Calculated distance to the site's neighbours and change in volume per atom for point defects in crystals that contain titanium

Below are the distance to the site's neighbours and change in volume per atom of 10 point defects in crystals that contain titanium, each calculated with GFN1-xTB using tblite.

```
crystal	crystal structure	defect	mean distance to neighbours (Å)	change in volume (%)
TiN	rock salt	12.5% S	2.30	8.35
Ti2C	I4_1/amd	P-doped, cell of 24 atoms	2.36	4.05
Ti2CN	I4_1/amd	25% B	2.15	1.41
Ti8C5	R-3m	12.5% Zr	2.27	1.35
TiS2	Fd-3m	Hf-doped, cell of 48 atoms	2.49	1.35
Ti2N	I4_1/amd	Mo-doped, cell of 30 atoms	2.31	0.01
TiC	rock salt	O-doped, cell of 32 atoms	2.18	0.01
Ti3CN2	P-3m1	8.33% Mo	2.12	-0.62
Ti	hcp	Ir-doped, cell of 36 atoms	2.91	-1.07
Ti4CN3	Pm-3m	6.25% Nb	2.19	-3.82
```

Ir-doped Ti has the largest distance to the site's neighbours here (2.91 Å), while Ti3CN2 with 8.33% Mo has the smallest (2.12 Å). The distance to the site's neighbours does not follow the change in volume per atom in any clear way here. Averaged over the 6 crystals that contain carbon, the distance to the site's neighbours is 2.21 Å, against 2.50 Å for the rest.